Calculations with WC+SOC in FLEUR have given us the density of states near the Fermi level and Fermi velocity of 12 crystals of two elements, which are set out in the table below. We took the crystal structures as relaxed earlier with PBEsol. We list the mean atomic mass only for reference, since it follows from the chemical formula and not from the calculations.

| crystal | structure | mean atomic mass (u) | DOS within 0.2 eV of the Fermi level (states/eV per atom) | mean Fermi velocity (×10⁵ m/s) |
|---|---|---|---|---|
| NbB2 | P6/mmm | 38 | 0.34 | 8.19 |
| LaHg | CsCl type | 170 | 1.35 | 3.34 |
| RhRu | P-3m1 | 102 | 1.00 | 4.62 |
| In2Au | antifluorite | 142 | 0.35 | 11.13 |
| WGe | WC type | 128 | 0.29 | 4.62 |
| WC | WC type | 98 | 0.15 | 4.94 |
| YHg | CsCl type | 145 | 1.10 | 3.27 |
| LuHg | CsCl type | 188 | 0.74 | 4.67 |
| LiPd | WC type | 57 | 0.32 | 7.46 |
| CoAs | NiAs type | 67 | 0.62 | 4.75 |
| PdTe2 | CdI2 type | 121 | 0.50 | 6.35 |
| PtRh | P-3m1 | 149 | 1.64 | 3.14 |

There is a general tendency for the density of states near the Fermi level to be lower where the Fermi velocity is higher, even if not every crystal follows it. Against this trend, In2Au combines a higher Fermi velocity than WC (11.13 ×10⁵ m/s versus 4.94 ×10⁵ m/s) with a density of states near the Fermi level that is higher (0.35 states/eV per atom versus 0.15 states/eV per atom).